Formation energy and volume per atom in crystals that contain arsenic from calculations

For 12 crystals that contain arsenic, the formation energy and volume per atom were calculated with PBEsol. The calculations were done in VASP 6.6.1. The table shows the results.

| crystal | formation energy (eV/atom) | volume per atom (Å³) |
|---|---|---|
| Ga5Sb2AsP2 (Cm) | -0.231 | 23.696 |
| B12BiSb2As3P6 (Pm) | -0.001 | 13.618 |
| Ta2Nb2AsP3 (C2) | -0.954 | 15.903 |
| Ta3Nb3As4C2 (P-3m1) | -0.326 | 15.117 |
| Al6AsN5 (Pm) | -1.083 | 12.017 |
| ScBAs2 (Amm2) | -0.222 | 17.338 |
| Sr2Ca2AsPBr2 (I4/mmm) | -1.525 | 27.850 |
| Mg6SnAs (Amm2) | -0.132 | 21.998 |
| Al6As3P2N (P3m1) | -0.456 | 19.841 |
| Al2GaSbAs2 (P3m1) | -0.259 | 24.910 |
| BaSrPd4As4 (Cmmm) | -0.785 | 20.020 |
| ZrAsP (Pmc2_1) | -0.985 | 17.476 |

Knowing the formation energy of a crystal in this table does not help much to guess its volume per atom. The largest volume per atom in the table belongs to Sr2Ca2AsPBr2 (27.850 Å³). The smallest volume per atom belongs to Al6AsN5 (12.017 Å³).

The calculations say nothing about whether a crystal can be made. Some of the crystals in this list are only on paper.